Using UPET with PET-OMAD-S, transverse speed of sound, estimated Vickers hardness and longitudinal speed of sound were calculated for 9 crystals of 5 elements. The table gives the results. The mean atomic mass is not a calculated result. It follows directly from the formula.

```
crystal          structure  transverse speed of sound (km/s)  estimated Vickers hardness (GPa)  mean atomic mass (u)  longitudinal speed of sound (km/s)
Al5GaIn6As2P10          P1                              2.89                              5.09                 56.38                                5.34
Al3Ga3Sb2As3P           Cm                              2.78                              5.28                 65.78                                4.89
Al4Ga4Sb6PN          I-42m                              2.44                              4.38                 72.65                                4.47
Al2GaIn2SbAs4           Cm                              2.41                              4.33                 77.48                                4.39
AlGa2InSbAs3          Pmm2                              2.37                              4.36                 78.47                                4.30
Ga4In2Sb3AsP2           P1                              2.33                              4.36                 84.22                                4.20
AlGa2InSb2As2           Cm                              2.33                              4.24                 84.33                                4.17
Al2Ga2In4Sb3As5         Cm                              2.23                              3.91                 87.04                                4.08
AlGaIn2Sb2As2           Cm                              2.18                              3.78                 89.96                                4.00
```

Of all entries, Al3Ga3Sb2As3P has the highest estimated Vickers hardness (5.28 GPa) and AlGaIn2Sb2As2 the lowest (3.78 GPa). Crystals with a higher estimated Vickers hardness mostly have a higher longitudinal speed of sound as well, though not in every case. Compare Ga4In2Sb3AsP2 with Al2GaIn2SbAs4. The estimated Vickers hardness of Ga4In2Sb3AsP2 is 4.36 GPa, that of Al2GaIn2SbAs4 4.33 GPa, and yet the longitudinal speed of sound of Ga4In2Sb3AsP2 (4.20 km/s) is lower than that of Al2GaIn2SbAs4 (4.39 km/s).

Calculations of this kind do not show whether all of these crystals can be made. Some exist only on paper.